### Calculated ionisation energy and band gap of films with (11-20) faces

This entry covers 15 films with (11-20) faces. Their ionisation energy and band gap were calculated with LDA, using CP2K 2026.2.

```
crystal	crystal structure	film	ionisation energy (eV)	band gap (eV)
AlGaB2N4(11-20)	P3m1	5.8 Å	5.35	2.1
ZnCdSe2(11-20)	P3m1	8.3 Å	5.87	1.8
Zn2TeSe(11-20)	P3m1	8.3 Å	5.57	2.0
Ga2AsP(11-20)	R3m	7.8 Å	5.21	1.0
Y2O3(11-20)	P-3m1	3.6 Å	4.85	2.8
MgZn2CdO4(11-20)	P3m1	4.9 Å	6.09	1.6
SiGe(11-20)	wurtzite	7.8 Å, H-capped	4.59	1.7
CdZnS2(11-20)	R3m	9.8 Å	6.11	1.9
Cd2TeSe(11-20)	P3m1	6.7 Å	5.72	1.7
CdGeTe2(11-20)	–	8 Å, Cd at the surface	5.14	0.6
Al3InBAs5(11-20)	R3m	7.9 Å	5.16	0.9
ScZnAlO4(11-20)	R3m	4.9 Å	6.10	2.5
Hg2TeS(11-20)	R3m	8.8 Å	5.25	0.7
Zn2SeS(11-20)	R3m	7.8 Å	5.85	2.2
KScO2(11-20)	R-3m	9.6 Å	4.11	2.8
```

Of all entries, CdZnS2(11-20) shows the highest ionisation energy (6.11 eV). The lowest ionisation energy belongs to KScO2(11-20) (4.11 eV). No clear link between band gap and ionisation energy appears here. Split the table into the 6 crystals that contain zinc and the rest. The mean ionisation energy is 5.93 eV for the first group and 5.04 eV for the second.